**Calculated gap between filled and empty levels and maximum shift of a host atom of point defects in crystals that contain oxygen**

Below are the gap between filled and empty levels and maximum shift of a host atom of 6 point defects in crystals that contain oxygen, as calculated using PBEsol in GPAW.

| crystal | crystal structure | defect | gap between filled and empty levels (eV) | max. shift of a host atom (Å) |
|---|---|---|---|---|
| W3MoO12 | P4mm | W vacancy (site 2 of 3), cell of 31 atoms | 0.00 | 1.77 |
| MgSiAs2O8 | Amm2 | H interstitial, cell of 25 atoms | 0.03 | 0.50 |
| TiO2 | Pbcn | Ti vacancy, cell of 23 atoms | 0.00 | 0.29 |
| Hf2SiGeO8 | I-4 | Ge-on-Hf antisite (site 1 of 2), cell of 24 atoms | 2.07 | 0.23 |
| MgZnGe2O6 | R3 | Zn-on-Ge antisite (site 2 of 2), cell of 40 atoms | 0.18 | 0.14 |
| SnPbO3 | R3c | Pb-on-Sn antisite, cell of 30 atoms | 1.28 | 0.11 |

A larger gap between filled and empty levels tends to go with a smaller maximum shift of a host atom, although not in every case. This does not hold for every pair. The H interstitial in MgSiAs2O8 has the larger gap between filled and empty levels (0.03 eV against 0.00 eV for the Ti vacancy in TiO2), yet its maximum shift of a host atom is larger: 0.50 Å against 0.29 Å.